Crystals of space group Cmmm: calculated mean nearest-neighbour distance, density and Debye temperature

Using SevenNet 0.13.0 with SevenNet-0, we computed the mean nearest-neighbour distance, density and Debye temperature of 19 crystals of space group Cmmm, and the table reports the results.

\begin{tabular}{lrrr}
\hline
crystal & mean nearest-neighbour distance (Å) & density (g/cm³) & elastic Debye temperature (K) \\
\hline
Cr2SO9 & 1.73 & 3.3 & 742 \\
Zn2SiO4 & 1.83 & 5.3 & 468 \\
MoSiO4 & 1.84 & 5.3 & 611 \\
TiGeO4 & 1.93 & 5.0 & 705 \\
IrRuO4 & 1.97 & 9.1 & 386 \\
Nb3VO8 & 2.03 & 5.2 & 480 \\
RbTa2O5 & 2.12 & 8.3 & 449 \\
Ba3ZrNb2O9 & 2.24 & 6.3 & 465 \\
Co3PtSi8 & 2.31 & 6.0 & 183 \\
Co3IrSi8 & 2.32 & 6.0 & 224 \\
Ni3IrSi8 & 2.35 & 5.9 & 200 \\
ZrHfCo4Si4 & 2.37 & 7.6 & 380 \\
ZnCd2Co6Si3 & 2.42 & 8.0 & 388 \\
Fe2Ni9Pt & 2.46 & 10.2 & 358 \\
GaFeCo2 & 2.46 & 8.6 & 328 \\
Fe3Ni2Pt & 2.47 & 11.1 & 320 \\
CoCu3 & 2.48 & 8.9 & 334 \\
Ba2Br2O & 2.97 & 4.7 & 171 \\
CdSn2Pb3Te6 & 3.14 & 7.2 & 164 \\
\hline
\end{tabular}

The highest Debye temperature in the table belongs to Cr2SO9 (742 K), and the lowest to CdSn2Pb3Te6 (164 K). The mean nearest-neighbour distance and the Debye temperature broadly move in opposite directions: a larger mean nearest-neighbour distance usually goes with a lower Debye temperature. Fe2Ni9Pt runs against this trend. Its mean nearest-neighbour distance is larger than that of Co3PtSi8 (2.46 Å against 2.31 Å), yet its Debye temperature is higher (358 K against 183 K). A further exception is found for CoCu3 and Ni3IrSi8: CoCu3 has the larger mean nearest-neighbour distance (2.48 Å against 2.35 Å), yet its Debye temperature of 334 K is higher than the value of 200 K for Ni3IrSi8. The 9 crystals that contain oxygen have a mean Debye temperature of 497 K, the others one of 288 K.